The table lists the outward shift of the neighbours, maximum gap near the Fermi level and defect formation energy of 16 silicon vacancies, as calculated with PBE in VASP.

| crystal | crystal structure | defect | mean outward shift of neighbours (Å) | max. gap near the Fermi level (eV) | defect formation energy (eV) |
|---|---|---|---|---|---|
| SiSnC2 | P-4m2 | Si vacancy, cell of 31 atoms | 0.36 | 0.8 | 7.341 |
| SiS2 | I-42d | Si vacancy, cell of 23 atoms | -0.53 | 2.0 | 4.587 |
| Si7SnC8 | Pm | Si vacancy (site 5 of 7), cell of 31 atoms | 0.33 | 1.0 | 6.149 |
| SiO2 | P2_13 | Si vacancy (site 1 of 2), cell of 23 atoms | 0.13 | 4.5 | 16.020 |
| Si2GeN4 | Cc | Si vacancy (site 1 of 2), cell of 27 atoms | 0.19 | 2.2 | 9.717 |
| BaSi2 | Pnma | Si vacancy (site 3 of 3), cell of 23 atoms | -0.09 | 0.3 | 0.556 |
| SiC | P6_3mc | Si vacancy (site 1 of 2), +1.2% biaxial strain in the (0001) plane, cell of 31 atoms | 0.24 | 0.8 | 6.829 |
| Si3Ge3N8 | Pm | Si vacancy (site 3 of 3), cell of 27 atoms | 0.14 | 2.2 | 10.950 |
| HfSiC2 | R3m | Si vacancy, cell of 27 atoms | 0.45 | 0.6 | 6.451 |
| ZrHfSi2O8 | I-4m2 | Si vacancy (site 1 of 2), cell of 35 atoms | 0.07 | 3.7 | 14.675 |
| Ge2SiN4 | I-42d | Si vacancy, cell of 27 atoms | 0.08 | 1.5 | 10.062 |
| Zn2SiO4 | I-42d | Si vacancy, cell of 27 atoms | 0.21 | 1.9 | 14.036 |
| Hf3Si3N8 | R3 | Si vacancy, cell of 27 atoms | 0.48 | 2.3 | 7.224 |
| HfSi2SnO8 | I-4m2 | Si vacancy (site 1 of 2), cell of 35 atoms | 0.06 | 1.9 | 14.694 |
| Si3Ge2O10 | Imm2 | Si vacancy (site 1 of 2), cell of 29 atoms | -0.31 | 3.1 | 11.885 |
| TiSiO4 | F-43m | Si vacancy, cell of 23 atoms | -0.03 | 3.6 | 16.235 |

The defect formation energy ranges from 0.556 eV for the Si vacancy in BaSi2 to 16.235 eV for the Si vacancy in TiSiO4. Crystals with a larger maximum gap near the Fermi level tend to have a higher defect formation energy as well. Against the trend, a larger maximum gap near the Fermi level is found for the Si vacancy in SiS2 than for the Si vacancy in SiSnC2 (2.0 eV and 0.8 eV), whereas the defect formation energy of the Si vacancy in SiS2 is lower: 4.587 eV, compared with 7.341 eV. The Si vacancy in Hf3Si3N8 and the Si vacancy in Zn2SiO4 also depart from the tendency. Although a larger maximum gap near the Fermi level is obtained for the Si vacancy in Hf3Si3N8 (2.3 eV, compared with 1.9 eV for the Si vacancy in Zn2SiO4), its defect formation energy of 7.224 eV is lower than the 14.036 eV found for the Si vacancy in Zn2SiO4. A mean defect formation energy of 14.591 eV is found for the 6 crystals that contain oxygen, compared with 6.987 eV for the rest.